For 10 point defects in crystals that contain aluminium, the change in volume per atom and distance to the site's neighbours given here were calculated with vdW-DF3-opt2, using Quantum ESPRESSO.

```
crystal   crystal structure                      defect  change in volume (%)  mean distance to neighbours (Å)
Nb4Al3               P6/mmm  Hf-doped, cell of 28 atoms                 0.729                           3.0747
Al5Mo                P6_322                      25% Mn                −1.569                           2.7397
AlCuSe2               I-42d                      10% Ag                 1.274                           2.5984
Al2Pt          antifluorite  Ir-doped, cell of 24 atoms                −0.257                           2.5336
AlInP2                I-42d  Ge-doped, cell of 32 atoms                −0.793                           2.4712
YAlO3                  Pnma                     8.33% P                 8.827                           2.2888
Ti4AlN3            P6_3/mmc                     16.7% C                 0.814                           2.1252
AlAgO2             P6_3/mmc  Cu-doped, cell of 32 atoms                −1.272                           1.9567
AlCuO2             P6_3/mmc   H-doped, cell of 32 atoms                 0.393                           1.9542
AlAgSiO4                I-4  Ge-doped, cell of 35 atoms                 1.689                           1.7931
```

The change in volume per atom does not appear to follow the distance to the site's neighbours in any systematic way for the crystals listed here.